### Results for crystals of space group R3m that contain nitrogen: volume per atom and formation energy

We computed volume per atom and formation energy with PBEsol in VASP 6.6.1 for 16 crystals of space group R3m that contain nitrogen, and the table gives the results.

```
crystal,volume per atom (Å³),formation energy (eV/atom)
In2B3N5,9.34,-0.1023
B5SbP2N2,10.36,0.1051
ZrTiNb2N4,10.52,-1.5753
TaRuCN,10.59,-0.3775
YSc2Al2N5,10.65,-1.6249
Zr2Nb2MoN5,10.85,-1.3304
LiNO3,11.09,-0.9937
YScIn2N4,12.65,-0.9037
Y3Sc3InN7,12.70,-1.6411
CdGeN2,13.50,0.2061
KNO3,15.35,-1.1206
Al4B3As6N,17.05,-0.1062
Al4InP4N,19.23,-0.4406
BaHfN2,19.37,-1.0720
Al8As4P3N,20.03,-0.4784
AlInSbN,21.36,-0.0065
```

At one end of the volume per atom range we find AlInSbN with 21.36 Å³, and at the other end In2B3N5 with 9.34 Å³. Knowing the volume per atom of a crystal here tells you little about its formation energy. Averaged over the 5 crystals that contain aluminium, the volume per atom is 17.66 Å³, compared with 12.39 Å³ for the rest. Although TaRuCN and YSc2Al2N5 share nearly the same volume per atom, 10.59 Å³ and 10.65 Å³, their formation energies of −0.3775 eV/atom and −1.6249 eV/atom are clearly different.

A word of caution: some of these crystals exist only on paper. Calculations of this kind don't show whether all of them can be made.